Using Quantum ESPRESSO 7.5 and PBEsol, we calculated the minimum direct gap, density, volume per atom and formation energy of 9 crystals that contain sodium, and the table that follows lists them for each crystal.

```
crystal       structure  minimum direct gap (eV)  density (g/cm³)  volume per atom (Å³)  formation energy (eV/atom)
NaSrAs     half-Heusler                     1.48              3.4                30.331                      -0.841
K2Na2I2O         I4/mmm                     1.42              3.1                30.096                      -1.345
Na4I2O           I4/mmm                     2.30              3.5                24.376                      -1.367
Na3AgO2            R-3m                     1.59              2.9                19.654                      -0.845
Na2O             rutile                     1.04              2.1                16.610                      -1.175
NaVO3              C2/c                     3.30              2.9                13.997                      -2.346
Na2NbAsO6           R32                     1.95              3.7                13.996                      -1.597
NaBO2            P2_1/c                     4.25              2.1                13.208                      -2.270
Na3LiO2           Pn-3m                     2.39              2.3                12.913                      -1.291
```

There is a general tendency in the table for the minimum direct gap to decrease as the volume per atom increases. You can see an exception in NaSrAs and Na2O: NaSrAs has the larger volume per atom of the two, 30.331 Å³ compared with 16.610 Å³, and still its minimum direct gap (1.48 eV) is larger than that of Na2O (1.04 eV).